A comparison of substitution energy and distance to the site's neighbours across point defects in crystals that contain tantalum

The table below collects the substitution energy and distance to the site's neighbours of 14 point defects in crystals that contain tantalum, all of which were calculated with MACE-MPA-0 in MACE.

```
crystal,crystal structure,defect,substitution energy (eV),mean distance to neighbours (Å)
TaAl3,I4/mmm,"Zr-doped, cell of 36 atoms",-0.377,2.8251
Li3TaO4,C2/c,"S-doped, cell of 32 atoms",4.200,2.3300
TaNbRu2,P4/mmm,"Zr-doped, cell of 32 atoms",-0.136,2.7450
TaNbC2,C2/m,"V-doped, cell of 32 atoms",0.185,2.1980
TaNb2CN2,I4mm,"P-doped, cell of 30 atoms",1.175,2.4509
TaAlNiAg,F-43m,"Au-doped, cell of 32 atoms",0.404,2.8054
TiTaAl12Mo2,I4/mmm,"Ga-doped, cell of 32 atoms",0.312,2.7698
TaWS4,–,"La-doped, sheet, cell of 36 atoms",0.597,2.7689
TaRe2,I4/mmm,"Mo-doped, cell of 27 atoms",-0.366,2.7428
HfTa2C3,Immm,"N-doped, cell of 30 atoms",-1.075,2.2853
TaVC,P3m1,"N-doped, cell of 27 atoms",-0.738,2.1150
TaAlB4,Pmmm,"Pb-doped, cell of 24 atoms",4.133,2.6194
Ta2NbN3,Amm2,"C-doped, cell of 30 atoms",1.897,2.2334
ZrTaCN,P4/mmm,"S-doped, cell of 32 atoms",1.981,2.4158
```

In this table, the distance to the site's neighbours and the substitution energy do not appear to be related in any clear way. Taken as a group, the 5 crystals that contain carbon show a mean distance to the site's neighbours of 2.2930 Å, compared with 2.6489 Å for the others.

All defects are treated as neutral, with their energies given for the exchange of atoms with the pure elements.